### Computed density of states near the Fermi level and volume per atom for crystals of space group Imm2

Below are 19 crystals of space group Imm2 with their density of states near the Fermi level and volume per atom, each calculated with PBEsol using VASP 6.6.1.

\begin{tabular}{lrr}
\hline
crystal & DOS within 0.2 eV of the Fermi level (states/eV per atom) & volume per atom (Å³) \\
\hline
Cu2SnS3 & 0.06 & 19.558 \\
Si5C & 0.08 & 16.206 \\
HfTaGeO6 & 0.09 & 10.165 \\
CoNiPtSi6 & 0.15 & 13.706 \\
GeSnPb4C4 & 0.16 & 20.221 \\
Cd2SnTeS2 & 0.19 & 23.421 \\
TaNb3P4 & 0.21 & 15.552 \\
SrAl2Ga2 & 0.23 & 21.014 \\
SrAl2In2 & 0.25 & 24.867 \\
ZrNbSnPbO6 & 0.27 & 13.874 \\
TiTaVB3 & 0.29 & 10.920 \\
Zr3Hf2SiCN3 & 0.31 & 13.205 \\
Bi3N5 & 0.32 & 14.867 \\
HfTaNbN3 & 0.33 & 10.809 \\
Hf2Mo3SiCN3 & 0.37 & 12.451 \\
HfTa2W2C5 & 0.39 & 10.863 \\
ZrHfW2Mo2 & 0.48 & 17.852 \\
ZrHfRe2W2 & 0.64 & 17.504 \\
La2AuIrSi2 & 0.66 & 21.909 \\
\hline
\end{tabular}

Of all the crystals listed, La2AuIrSi2 has the highest density of states near the Fermi level (0.66 states/eV per atom) and Cu2SnS3 the lowest (0.06 states/eV per atom). In this table there is no clear relation between the density of states near the Fermi level and the volume per atom. Averaged over the 3 crystals that contain tungsten, the density of states near the Fermi level is 0.50 states/eV per atom. For the rest of the table it is 0.25 states/eV per atom.